The values of effective hole mass, effective electron mass and minimum direct gap below were calculated, not measured. They cover 8 crystals of three elements and were obtained with PBEsol in FLEUR. Structure relaxation was done separately, with PBE. The formula of each crystal fixes its mean atomic mass. The calculations play no part in it.

| crystal | structure | hole mass (mₑ) | electron mass (mₑ) | minimum direct gap (eV) | mean atomic mass (u) |
|---|---|---|---|---|---|
| AlB3N4 | P3m1 | 0.948 | 0.700 | 4.811 | 14.43 |
| Si4SnC5 | P3m1 | 0.601 | 0.343 | 2.125 | 29.11 |
| Li4Br3Cl | Pm-3m | 1.146 | 0.367 | 5.013 | 37.87 |
| ZrGeO4 | Cmmm | 1.700 | 0.348 | 1.220 | 37.98 |
| Sc4In3N7 | C2/m | 0.469 | 0.893 | 1.657 | 44.45 |
| Na3ICl2 | P-3m1 | 0.759 | 0.363 | 2.846 | 44.46 |
| Zn4PbS5 | I-4m2 | 0.380 | 0.680 | 1.642 | 62.90 |
| Sc2GeSe4 | I-4m2 | 0.506 | 0.454 | 0.674 | 68.35 |

Li4Br3Cl has the largest minimum direct gap in the table, at 5.013 eV. Sc2GeSe4 has the smallest, at 0.674 eV. On the whole, the minimum direct gap drops as the mean atomic mass rises. Na3ICl2 and ZrGeO4 go against the tendency. The mean atomic mass is higher for Na3ICl2, at 44.46 u against 37.98 u. Its minimum direct gap is still larger, at 2.846 eV against 1.220 eV. With a mean atomic mass of 37.87 u, Li4Br3Cl nearly matches ZrGeO4 at 37.98 u. The minimum direct gap is 5.013 eV for Li4Br3Cl but 1.220 eV for ZrGeO4.